Point defects in crystals that contain selenium: gap between filled and empty levels and outward shift of the neighbours

The table below lists the gap between filled and empty levels and outward shift of the neighbours of 9 point defects in crystals that contain selenium, all calculated with LDA in GPAW 26.7.0.

```
crystal,crystal structure,defect,gap between filled and empty levels (eV),mean outward shift of neighbours (Å)
Zn2Cd2SeS3,Pmm2,"S vacancy (next to 2 Cd and 2 Zn), cell of 31 atoms",1.6,-0.220
SiGeSe2S2,C2,"Ge-on-Si antisite, cell of 30 atoms",1.4,0.089
ZnGa2Se2S2,Cmm2,"Se vacancy, cell of 27 atoms",1.2,-0.126
SiGe3Se4S4,P1,"S vacancy (site 4 of 4), cell of 35 atoms",1.1,-0.320
Cd6Te2SeS3,P3m1,"S vacancy (site 3 of 3), cell of 35 atoms",0.2,-0.365
Bi3SbSe6,–,"Bi-on-Se antisite (site 6 of 6), sheet, cell of 20 atoms",0.0,-0.037
GaCuSe2,I-42d,"Cu vacancy, cell of 31 atoms",0.0,-0.141
LiAlSe2,R-3m,"Al vacancy, cell of 27 atoms",0.0,0.080
Ge2SnTe2Se,P3m1,"Sn vacancy, cell of 23 atoms",0.0,0.062
```

Knowing the gap between filled and empty levels of a crystal here tells us little about its outward shift of the neighbours.